This table collects calculated Fermi velocity and density of states near the Fermi level for 6 crystals that contain tellurium. The calculations were carried out in GPAW 26.7.0 with MS2. Prior to the calculations reported here, each structure was relaxed with PBE+D3(BJ). Unlike the other columns, the mean atomic mass comes straight from the formula rather than from the calculations.

```
crystal  structure  mean atomic mass (u)  mean Fermi velocity (×10⁵ m/s)  DOS within 0.2 eV of the Fermi level (states/eV per atom)
ZrTeSe        P3m1                  99.3                            4.20                                                      0.224
TiTe2    CdI2 type                 101.0                            4.90                                                      0.414
VTe2     CdI2 type                 102.0                            3.20                                                      0.539
HfTe2    CdI2 type                 144.6                            5.17                                                      0.285
NbTeS          R3m                  84.2                            2.28                                                      0.930
ZrTe2    CdI2 type                 115.5                            5.38                                                      0.311
```

The Fermi velocity is highest for ZrTe2, at 5.38 ×10⁵ m/s, and lowest for NbTeS, at 2.28 ×10⁵ m/s. The data suggest that the Fermi velocity tends to increase with the mean atomic mass, even if not every crystal follows this. VTe2 and ZrTeSe are a case where the tendency fails, since VTe2 has the higher mean atomic mass (102.0 u compared with 99.3 u) but a Fermi velocity that is lower (3.20 ×10⁵ m/s compared with 4.20 ×10⁵ m/s). In the series TiTe2 4.90 ×10⁵ m/s, ZrTe2 5.38 ×10⁵ m/s, HfTe2 5.17 ×10⁵ m/s, only one element changes, moving down its group, but the Fermi velocity does not rise or fall consistently.